The volume per atom and formation energy of crystals of space group P4mm that contain iridium

This table lists the volume per atom and formation energy of 19 crystals of space group P4mm that contain iridium. All values were calculated with PBE in VASP.

| crystal | volume per atom (Å³) | formation energy (eV/atom) |
|---|---|---|
| La2Pd3IrSn4 | 23.0 | −0.77 |
| TiAlIrRu | 14.2 | −0.90 |
| CoIr | 12.8 | 0.05 |
| Al3CoPtIr | 13.4 | −0.81 |
| CoIrBi2O6 | 13.3 | −0.80 |
| FeIrBi2O6 | 13.5 | −0.88 |
| TiTaNbIr9 | 14.9 | −0.68 |
| Al7Cu3Ir2Ru2 | 13.5 | −0.57 |
| La2Pd3IrPb4 | 24.7 | −0.43 |
| Al3NiCuIr | 13.1 | −0.61 |
| La2Pd3IrGe4 | 19.7 | −0.84 |
| MnIrBi2O6 | 13.3 | −0.99 |
| La2Ga4Pd3Ir | 19.9 | −0.80 |
| PtIr3Si4 | 14.3 | −0.51 |
| La2Pd3IrSi4 | 18.4 | −0.95 |
| AlPt2Ir2As | 15.9 | −0.23 |
| PtRhIr2 | 14.7 | 0.00 |
| AlAg2Ir2As | 17.4 | −0.19 |
| CuPtIrRu | 14.0 | −0.03 |

In this set, CoIr has the highest formation energy: 0.05 eV/atom. MnIrBi2O6 lies at the other end, with −0.99 eV/atom. In this table, knowing the formation energy of a crystal tells you little about its volume per atom. The two are not clearly linked.